This table collects calculated density of states near the Fermi level and maximum atomic spin moment for 10 tantalum-doped crystals. The method throughout is PBEsol, and the program is the unnamed code.

```
crystal    crystal structure                      defect  DOS within 0.4 eV of the Fermi level (states/eV per atom)  max. spin moment of an atom (μB)
TiAu2                 I4/mmm  Ta-doped, cell of 27 atoms                                                        0.7                               0.3
NbV3O8                  C2/m  Ta-doped, cell of 48 atoms                                                        0.5                               1.0
TiCrN2                  R-3m  Ta-doped, cell of 28 atoms                                                        0.4                               1.8
ZrCoF6                 Fm-3m  Ta-doped, cell of 32 atoms                                                        0.5                               2.5
MoSnO4                I4_1md  Ta-doped, cell of 24 atoms                                                        0.3                               1.3
TiCo3             Cu3Au type  Ta-doped, cell of 32 atoms                                                        1.3                               0.2
Hf5VC2N4                  Cm  Ta-doped, cell of 36 atoms                                                        0.3                               1.0
Li2NbOsO6                R-3  Ta-doped, cell of 40 atoms                                                        0.3                               0.7
HfFe2            cubic Laves  Ta-doped, cell of 24 atoms                                                        0.9                               1.8
Co                       hcp  Ta-doped, cell of 36 atoms                                                        1.0                               1.7
```

No clear connection between the density of states near the Fermi level and the maximum atomic spin moment can be seen in these data. The maximum atomic spin moment ranges from 0.2 μB for Ta-doped TiCo3 to 2.5 μB for Ta-doped ZrCoF6.